## Calculated mean nearest-neighbour distance and density of crystals of space group C2/m

Below are the mean nearest-neighbour distance and density of 8 crystals of space group C2/m. They were calculated, not measured. The method was PBE+D3(BJ), and the program was GPAW. The column of mean atomic mass was not calculated. It is derived from each formula.

```
crystal	mean nearest-neighbour distance (Å)	mean atomic mass (u)	density (g/cm³)
CuBiCl4	2.6253	69	4.52
Cd3Bi2S2Cl8	2.6117	74	4.69
Hg3Bi2S2Cl8	2.6044	91	5.66
ZrSn3Se2S6	2.5940	66	4.78
Zn3Bi2S2Cl8	2.5503	64	4.50
HfNb3S8	2.4767	59	5.21
VSn2S6	2.4659	53	4.29
GaCuCl4	2.4006	46	3.61
```

Where the mean nearest-neighbour distance is larger, the mean atomic mass is mostly higher too. CuBiCl4 does not fit this pattern when set beside Hg3Bi2S2Cl8. Its mean nearest-neighbour distance is larger, 2.6253 Å against 2.6044 Å. Its mean atomic mass is lower, 69 u against 91 u. The mean nearest-neighbour distance does not follow one direction in the series Zn3Bi2S2Cl8 2.5503 Å, Cd3Bi2S2Cl8 2.6117 Å, Hg3Bi2S2Cl8 2.6044 Å. Only one element is replaced, each time by the next one down its group. No crystal in the table exceeds the mean nearest-neighbour distance of CuBiCl4, which is 2.6253 Å. None falls below that of GaCuCl4, which is 2.4006 Å.